**Tabulated Drude plasma energy, product of resistivity and mean free path and density of states near the Fermi level for crystals that contain tungsten**

The table that follows gives calculated values of Drude plasma energy, product of resistivity and mean free path and density of states near the Fermi level for 10 crystals that contain tungsten. All calculations were run in VASP with PBEsol.

| crystal | structure | Drude plasma energy (eV) | resistivity × mean free path (×10⁻¹⁶ Ω m²) | DOS within 0.2 eV of the Fermi level (states/eV per atom) |
|---|---|---|---|---|
| IrW | P4/mmm | 7.349 | 8.0 | 0.4 |
| TaW3 | Fm-3m | 7.298 | 8.7 | 0.4 |
| TiW2 | I4/mmm | 6.436 | 6.6 | 0.9 |
| WMoSi | R3m | 5.913 | 6.3 | 1.0 |
| CoRu2W | P4/mmm | 5.874 | 7.2 | 0.8 |
| TiW4 | R-3m | 5.613 | 11.4 | 0.4 |
| Ir2W | Cmcm | 4.393 | 12.0 | 0.6 |
| HfWCN | P3m1 | 3.659 | 15.6 | 0.4 |
| WSiC2 | R3m | 3.596 | 15.4 | 0.4 |
| Ta2WCN2 | P-6m2 | 2.339 | 26.0 | 0.3 |

Broadly speaking, density of states near the Fermi level and product of resistivity and mean free path move in opposite directions: the crystals whose density of states near the Fermi level is higher mostly show a smaller product of resistivity and mean free path. Counter to this trend, the density of states near the Fermi level of Ir2W (0.6 states/eV per atom) is higher than that of IrW (0.4 states/eV per atom), and yet the product of resistivity and mean free path of Ir2W (12.0 ×10⁻¹⁶ Ω m²) is larger than that of IrW (8.0 ×10⁻¹⁶ Ω m²).